# Outward shift of the neighbours, density of states near the Fermi level and maximum shift of a host atom for a set of point defects in crystals that contain platinum

The table below lists the outward shift of the neighbours, density of states near the Fermi level and maximum shift of a host atom of 11 point defects in crystals that contain platinum, calculated with PBE in the unnamed code.

```
crystal      crystal structure                                                      defect  mean outward shift of neighbours (Å)  DOS within 0.4 eV of the Fermi level (states/eV per atom)  max. shift of a host atom (Å)
Ni2PdPt                   Pmmm                         Pd-on-Pt antisite, cell of 32 atoms                                   0.0                                                      1.480                           0.02
FeNiPt                      Cm  Ni vacancy (next to 3 Fe, 3 Ni and 6 Pt), cell of 35 atoms                                   0.0                                                      0.991                           0.07
Fe2Ni2PdPt3               Cmmm                         Fe-on-Ni antisite, cell of 32 atoms                                   0.0                                                      0.909                           0.01
Tl2Pt                   I4/mcm                         Tl-on-Pt antisite, cell of 24 atoms                                   0.1                                                      0.474                           0.14
Al5NiPt2Ru2               P4mm  Pt vacancy (next to 8 Al, 5 Pt and 1 Ru), cell of 39 atoms                                   0.0                                                      0.437                           0.10
Cd2PdPt                   C2/m                         Cd-on-Pd antisite, cell of 36 atoms                                   0.0                                                      0.424                           0.11
PtSb2                     Pa-3                                Pt vacancy, cell of 23 atoms                                  -0.1                                                      0.393                           0.13
NiPtSiGe                    Pm           Ni-on-Ge antisite (8-fold site), cell of 32 atoms                                   0.0                                                      0.380                           0.29
NiPtIr2Si4                  Pm                  Si vacancy (site 4 of 4), cell of 31 atoms                                   0.0                                                      0.315                           0.12
Pt3IrSi4                    Pm                                Ir vacancy, cell of 31 atoms                                  -0.1                                                      0.219                           0.20
Be12Pt                  I4/mmm                  Be vacancy (site 1 of 3), cell of 51 atoms                                   0.0                                                      0.147                           0.32
```

As a rule, though with some exceptions, the crystals with the larger maximum shifts of a host atom have the lower densities of states near the Fermi level. The Tl-on-Pt antisite in Tl2Pt goes against this trend. Its maximum shift of a host atom is larger than that of the Cd-on-Pd antisite in Cd2PdPt, 0.14 Å against 0.11 Å. Yet its density of states near the Fermi level is higher, 0.474 states/eV per atom against 0.424 states/eV per atom. Averaged over the 3 crystals that contain palladium, the maximum shift of a host atom is 0.05 Å, compared with 0.17 Å for the rest. Among these crystals, the Be vacancy in Be12Pt has the largest maximum shift of a host atom, at 0.32 Å, and the Fe-on-Ni antisite in Fe2Ni2PdPt3 the smallest, at 0.01 Å.